# Results for films with (010) faces: electron affinity, minimum direct gap, mean nearest-neighbour distance and ionisation energy

This table holds electron affinity, minimum direct gap, mean nearest-neighbour distance and ionisation energy for 11 films with (010) faces. The values come from PBEsol calculations run in VASP.

\begin{tabular}{lrrrrrr}
\hline
crystal & crystal structure & film & electron affinity (eV) & minimum direct gap (eV) & mean nearest-neighbour distance (Å) & ionisation energy (eV) \\
\hline
Na2SO4(010) & Fddd & 9.8 Å & 2.1 & 4.489 & 1.724 & 6.595 \\
CsGaSe3(010) & P2\_1/c & 6.4 Å & 2.3 & 2.097 & 2.620 & 4.342 \\
ZrTiPb2O6(010) & Amm2 & 16.0 Å & 3.1 & 2.394 & 2.033 & 5.487 \\
Sc3InN4(010) & C2/m & 6.4 Å & 3.2 & 1.044 & 2.081 & 4.193 \\
AlBN2(010) & Pmc2\_1 & 10.0 Å & 3.2 & 2.178 & 1.656 & 5.306 \\
Ga3In2As5(010) & Cm & 4.1 Å & 3.7 & 1.634 & 2.443 & 5.173 \\
Ga3InSbAs3(010) & Cm & 4.2 Å & 3.7 & 1.615 & 2.459 & 5.118 \\
HfTiO4(010) & P2\_12\_12 & 10.1 Å & 3.9 & 2.871 & 1.890 & 6.791 \\
GaIn4AsP4(010) & Cm & 8.2 Å & 4.0 & 1.182 & 2.464 & 5.190 \\
MgSb2(010) & P2\_1/m & 8.1 Å & 4.3 & 0.620 & 2.844 & 4.507 \\
SiGeO4(010) & P2\_1/c & 6.5 Å & 5.5 & 3.016 & 1.763 & 8.531 \\
\hline
\end{tabular}

For the mean nearest-neighbour distance, the two ends of the table are AlBN2(010) at 1.656 Å and MgSb2(010) at 2.844 Å. The minimum direct gap and the mean nearest-neighbour distance tend to move in opposite directions: a larger minimum direct gap usually comes with a smaller mean nearest-neighbour distance. CsGaSe3(010) and Sc3InN4(010) go against this. The minimum direct gap is 2.097 eV for CsGaSe3(010) and 1.044 eV for Sc3InN4(010), while the mean nearest-neighbour distance is 2.620 Å for CsGaSe3(010) and 2.081 Å for Sc3InN4(010), so CsGaSe3(010) has the larger mean nearest-neighbour distance despite its larger minimum direct gap.